For 9 crystals of space group Imm2, we calculated the band gap and density with PBE, using VASP 6.6.1, and the results are collected in the table below.

```
crystal	band gap (eV)	density (g/cm³)
In3PN2	0.00	5.87
NbP	0.00	6.43
HfC	0.25	9.86
TiTe2	0.00	6.17
Al2InN3	1.64	4.78
CaH5	0.00	1.35
B	0.00	1.99
Mg8O7	2.24	3.18
AlGa2N3	2.28	5.07
```

The values of the density span from 1.35 g/cm³, found for CaH5, to 9.86 g/cm³, found for HfC. The density does not follow the band gap in any evident way across this set.